Here are 11 crystals of space group Pmmm with their volume per atom, density and net spin moment per atom, calculated with PBEsol using the unnamed plane-wave code. The average atomic mass column needs no calculation beyond the formula itself.

| crystal | mean atomic mass (u) | volume per atom (Å³) | density (g/cm³) | net moment per atom (μB) |
|---|---|---|---|---|
| MnMoB4 | 32 | 8.1 | 6.6 | 0.00 |
| TaMnB4 | 47 | 8.3 | 9.3 | 0.00 |
| HfNbVWO8 | 53 | 11.4 | 7.7 | 0.18 |
| Fe2CoNi5 | 58 | 10.6 | 9.1 | 1.29 |
| Fe2Co3Ni2Pd | 64 | 11.2 | 9.5 | 1.46 |
| InFe3Co4 | 65 | 11.9 | 9.0 | 1.79 |
| Ni3Pd | 71 | 11.5 | 10.2 | 0.57 |
| CoPd | 83 | 12.7 | 10.8 | 1.05 |
| CoNiPd4Sn2 | 98 | 14.7 | 11.1 | 0.15 |
| MnFe2Ni5Ir4 | 102 | 12.0 | 14.2 | 0.94 |
| InFe3CoIr3 | 115 | 13.5 | 14.1 | 1.56 |

On the whole, the volume per atom rises with the mean atomic mass in this table. Compare Fe2CoNi5 with HfNbVWO8. The mean atomic mass of Fe2CoNi5 is higher (58 u against 53 u), and still its volume per atom of 10.6 Å³ is smaller than that of HfNbVWO8, which is 11.4 Å³. On average, the volume per atom is 9.5 Å³ for the 3 crystals that contain manganese and 12.2 Å³ for the others.